## Calculated work function and density of states near the Fermi level of films with (110) faces

The table below lists the work function and density of states near the Fermi level of 9 films with (110) faces, as calculated with vdW-DF-C09 in SIESTA. All calculations were performed on structures previously relaxed with PBEsol.

| crystal | crystal structure | film | work function (eV) | DOS within 0.2 eV of the Fermi level (states/eV per atom) |
|---|---|---|---|---|
| PdPtSiGe(110) | Pmc2_1 | 9.3 Å | 4.8 | 0.4 |
| TaC(110) | rock salt | 11.0 Å | 4.0 | 0.4 |
| Zn2NiCu(110) | Pmmm | 6.3 Å | 4.5 | 0.5 |
| AlNi(110) | – | 14 Å, Al at the surface | 4.7 | 0.5 |
| Mn2NiPd(110) | P4/mmm | 6.1 Å | 4.5 | 0.6 |
| CoPtSiGe(110) | P4mm | 7.0 Å | 4.9 | 0.7 |
| MoSiGe(110) | I4mm | 4.6 Å | 4.3 | 0.7 |
| VPtSi(110) | – | 8 Å, Si at the surface | 4.5 | 0.9 |
| Pd(110) | fcc | 11.0 Å | 4.8 | 2.2 |

No consistent connection is found between the density of states near the Fermi level and the work function of the crystals listed.